### Computed extinction coefficient at 589 nm, reflectance at 589 nm and band gap for crystals that contain sulfur

For 8 crystals that contain sulfur, the table lists the extinction coefficient at 589 nm, reflectance at 589 nm and band gap as computed with LDA. I ran all calculations in GPAW. The geometries come from an earlier relaxation with r2SCAN, not from the method used for the properties.

| crystal | structure | extinction coefficient at 589 nm | reflectance at 589 nm (%) | band gap (eV) |
|---|---|---|---|---|
| CaAu2SiS4 | I222 | 0.143 | 26.33 | 1.1 |
| CaAgAuSiS4 | C2 | 0.071 | 26.30 | 0.6 |
| CuInS2 | P-4m2 | 0.856 | 26.54 | 0.0 |
| Ga2TeSeS | Cc | 0.317 | 29.86 | 1.7 |
| AlCuS2 | I-42d | 0.115 | 25.23 | 1.7 |
| Ag2HgSnSe2S2 | C2 | 1.055 | 27.92 | 0.0 |
| In4Cu4Se5S3 | Imm2 | 0.967 | 28.19 | 0.0 |
| AlCuS2 | Pmn2_1 | 0.341 | 27.45 | 0.3 |

As a rule, though not without exceptions, the crystals with a higher extinction coefficient at 589 nm are also those whose reflectance at 589 nm is higher. Compare CuInS2 and Ga2TeSeS. The extinction coefficient at 589 nm of CuInS2 is higher (0.856 against 0.317), but its reflectance at 589 nm is lower (26.54 % against 29.86 %), contrary to the tendency.

In terms of reflectance at 589 nm, Ga2TeSeS (29.86 %) and AlCuS2 (I-42d) (25.23 %) mark the two ends of the set. The mean reflectance at 589 nm is 28.66 % for the 3 crystals that contain selenium and 26.37 % for those that do not.

I note that LDA typically underestimates band gaps relative to measurement.